Below are the calculated minimum direct gap and density of 8 crystals of two elements. The calculations used vdW-DF3-opt2 as implemented in Quantum ESPRESSO. The mean atomic mass is not a result of the calculations, but follows directly from the chemical formula.

```
crystal,minimum direct gap (eV),mean atomic mass (u),density (g/cm³)
Si5Sn (I-4m2),0.3,43.2,3.193
Cu2O (Cmcm),1.0,47.7,6.076
BN (Fmm2),4.5,12.4,2.313
Cu2O (Pn-3m),0.6,47.7,6.161
CO (P2_13),5.8,14.0,1.155
NbO2 (I4_1/a),0.6,41.6,5.862
SiS2 (CdI2 type),1.9,30.7,2.813
SiSe2 (CdI2 type),1.1,62.0,4.762
```

Among these crystals, CO has the largest minimum direct gap, 5.8 eV, and Si5Sn has the smallest, 0.3 eV. Crystals with a larger minimum direct gap tend to have a lower density, though not in every case. The comparison of Cu2O (Cmcm) with Si5Sn runs against the tendency: the minimum direct gap of Cu2O (Cmcm) is larger (1.0 eV against 0.3 eV), whereas its density is higher (6.076 g/cm³ against 3.193 g/cm³).